Below, 10 crystals of space group I-42d are compared by their minimum direct gap and lattice parameter a. Every entry is a calculated result, obtained with GAM in VASP 6.6.1.

\begin{tabular}{lrr}
\hline
crystal & minimum direct gap (eV) & a (Å) \\
\hline
MgPbP2 & 0.7 & 5.9966 \\
SnO2 & 2.3 & 5.8365 \\
MgSiP2 & 1.8 & 5.6764 \\
ZnGeP2 & 1.7 & 5.5087 \\
GeO2 & 3.9 & 5.1328 \\
NaPN2 & 5.0 & 4.9746 \\
MgSiN2 & 4.0 & 4.6024 \\
CuPN2 & 2.5 & 4.5901 \\
BeSiN2 & 4.1 & 4.0965 \\
CO2 & 8.5 & 3.9398 \\
\hline
\end{tabular}

The minimum direct gap ranges from 0.7 eV for MgPbP2 to 8.5 eV for CO2. A larger minimum direct gap usually goes together with a smaller lattice parameter a in this table. The tendency does not hold for SnO2 and ZnGeP2. Of the two, SnO2 has the larger minimum direct gap, at 2.3 eV compared with 1.7 eV. Its lattice parameter a, however, is larger: 5.8365 Å compared with 5.5087 Å. NaPN2 and CuPN2 form a second exception. NaPN2 has the larger minimum direct gap of the two, at 5.0 eV against 2.5 eV. Its lattice parameter a, however, is larger than that of CuPN2, at 4.9746 Å against 4.5901 Å. The 5 crystals that contain phosphorus have a mean minimum direct gap of 2.3 eV. For the others, the mean is 4.6 eV.